### Crystals of space group R-3m: elastic constant C12 and maximum zone-centre phonon frequency without LO shift

Each row gives the calculated elastic constant C12 and maximum zone-centre phonon frequency without LO shift of one of 16 crystals of space group R-3m (MACE-MPA-0, MACE).

| crystal | C12 (GPa) | max. phonon at Γ, no LO shift (cm⁻¹) |
|---|---|---|
| Cu3Pd3Sn2 | 105 | 173.87 |
| Ni3IrSi8 | 133 | 333.09 |
| Mg2SbBr | 35 | 231.73 |
| HfTaNb2N4 | 237 | 503.76 |
| Cd2SeS | 44 | 202.13 |
| NiCu4 | 105 | 246.70 |
| TiMo3N4 | 229 | 519.75 |
| In2Au3Pd3 | 110 | 153.51 |
| FeCo6 | 114 | 233.32 |
| MoSn3S8 | 20 | 299.40 |
| HgPbS2 | 75 | 221.22 |
| Hf3Ta5C8 | 189 | 699.54 |
| ZnGeN2 | 132 | 524.25 |
| CoAg3 | 89 | 180.78 |
| AlInCo4Ru2 | 172 | 325.11 |
| Y2Ga3N5 | 127 | 548.71 |

Of all entries, Hf3Ta5C8 has the highest maximum zone-centre phonon frequency without LO shift, at 699.54 cm⁻¹, while In2Au3Pd3 has the lowest, at 153.51 cm⁻¹. Broadly, maximum zone-centre phonon frequency without LO shift and elastic constant C12 rise together, so a higher maximum zone-centre phonon frequency without LO shift usually means a higher elastic constant C12. The trend fails for MoSn3S8 against In2Au3Pd3. With the higher maximum zone-centre phonon frequency without LO shift (299.40 cm⁻¹ against 153.51 cm⁻¹), MoSn3S8 has the lower elastic constant C12 (20 GPa against 110 GPa).